Below are 12 crystals of space group P312 that contain oxygen. For each one the elastic constant C11, bulk modulus, elastic constant C33 and lattice parameter a were calculated with MACE-MPA-0, using MACE 0.3.16.

| crystal | C11 (GPa) | bulk modulus (GPa) | C33 (GPa) | a (Å) |
|---|---|---|---|---|
| LuTiSO6 | 270.58 | 154.69 | 234.9 | 4.84 |
| YTiSO6 | 256.99 | 143.22 | 210.8 | 4.89 |
| LuTiSeO6 | 227.06 | 141.91 | 190.0 | 5.07 |
| PbSbAsO6 | 224.52 | 99.10 | 117.2 | 5.18 |
| TaPbAsO6 | 206.87 | 91.20 | 106.6 | 5.22 |
| BaNbAsO6 | 190.06 | 89.27 | 112.8 | 5.23 |
| LuTiTeO6 | 250.44 | 148.79 | 172.1 | 5.25 |
| SrPtTeO6 | 187.82 | 93.66 | 122.3 | 5.27 |
| CaMoSnO6 | 218.60 | 94.73 | 91.9 | 5.37 |
| CaZrMoO6 | 205.19 | 86.19 | 82.9 | 5.38 |
| InAg5PO6 | 200.09 | 130.64 | 220.3 | 5.53 |
| InAg5BiO6 | 95.58 | 78.63 | 162.0 | 5.99 |

InAg5BiO6 has the largest lattice parameter a in the table, 5.99 Å. The smallest lattice parameter a belongs to LuTiSO6, with 4.84 Å. There is a trend. A larger lattice parameter a tends to go with a lower elastic constant C11. Not every pair follows the trend. Take CaMoSnO6 and BaNbAsO6, with a lattice parameter a of 5.37 Å and 5.23 Å. The elastic constant C11 values are 218.60 GPa and 190.06 GPa. So the elastic constant C11 of CaMoSnO6 is higher, against the trend. Going down the group in LuTiSO6 4.84 Å, LuTiSeO6 5.07 Å, LuTiTeO6 5.25 Å, the lattice parameter a rises step by step. Split the table in two. The 4 crystals that contain titanium have a mean lattice parameter a of 5.01 Å. The rest have 5.40 Å.